We calculated the change in volume per atom, density of states near the Fermi level and distance to the site's neighbours of 12 point defects in crystals that contain niobium with PBEsol. The runs were done in the unnamed code. The table shows the results.

```
crystal	crystal structure	defect	change in volume (%)	DOS within 0.4 eV of the Fermi level (states/eV per atom)	mean distance to neighbours (Å)
NbWSi2C4	P3m1	B-doped, cell of 32 atoms	0.87	0.36	2.09
TaNbC2	Pmma	W-doped, cell of 32 atoms	-0.51	0.41	2.18
TiTaNb2C4	P2/m	Sc-doped, cell of 32 atoms	0.39	0.32	2.23
Zr2NbC2N	P-3m1	Ta-doped, cell of 24 atoms	-0.09	0.27	2.24
Ta3Nb3C2N4	Cm	25% Si	4.38	0.37	2.36
Ta3Nb5N8	Pm	10% Pb	2.88	0.22	2.42
Nb4VSe8	P6_3/mmc	P-doped, cell of 26 atoms	-0.47	0.44	2.44
TiNbGe4	F222	25% Ta	0.40	0.37	2.79
NbAl3	I4/mmm	Ge-doped, cell of 36 atoms	-0.19	0.16	2.82
Nb3Ir	Pm-3n	Pt-doped, cell of 32 atoms	0.16	0.79	2.88
NbAu2	P6/mmm	Zr-doped, cell of 27 atoms	0.65	0.34	2.98
Nb2AlC	P6_3/mmc	Pb-doped, cell of 32 atoms	1.47	0.37	3.01
```

No clear tendency connects the change in volume per atom with the distance to the site's neighbours in these crystals. The largest value of the distance to the site's neighbours is 3.01 Å, for Pb-doped Nb2AlC. The smallest is 2.09 Å, for B-doped NbWSi2C4.